**Point defects in crystals that contain iron: gap between filled and empty levels and maximum atomic spin moment**

Calculated gap between filled and empty levels and maximum atomic spin moment for 9 point defects in crystals that contain iron follow. Method: HSE06, program: VASP 6.6.1. The crystal structures used here had been relaxed with r2SCAN.

```
crystal     crystal structure                               defect  gap between filled and empty levels (eV)  max. spin moment of an atom (μB)
FeF3                     R-3c           Cl-doped, cell of 32 atoms                                       3.3                              4.41
Fe2Se3O9               P6_3/m  Fe-on-Se antisite, cell of 28 atoms                                       2.6                              4.23
BiFeO3                    R3c  Bi-on-Fe antisite, cell of 30 atoms                                       2.1                              4.13
CaFeSeO                  Pnma    Fe interstitial, cell of 33 atoms                                       1.0                              3.54
KFeSe2                   C2/c           Ti-doped, cell of 32 atoms                                       0.7                              3.63
LiLa2FeO6                 R-3           Sr-doped, cell of 40 atoms                                       0.0                              2.74
GaFe2AgTe4              I-42m           Cu-doped, cell of 32 atoms                                       0.0                              3.48
Ba2NbFeO6               Fm-3m           Sn-doped, cell of 40 atoms                                       0.0                              4.23
Nb2FePtSn2              I-42d         Nb vacancy, cell of 23 atoms                                       0.0                              2.64
```

The table shows a tendency for gap between filled and empty levels to follow maximum atomic spin moment. Crystals with a larger maximum atomic spin moment mostly have a larger gap between filled and empty levels. Compare Sn-doped Ba2NbFeO6 and the Fe interstitial in CaFeSeO: maximum atomic spin moment is 4.23 μB and 3.54 μB, gap between filled and empty levels is 0.0 eV and 1.0 eV. So Sn-doped Ba2NbFeO6 has the larger maximum atomic spin moment but the smaller gap between filled and empty levels.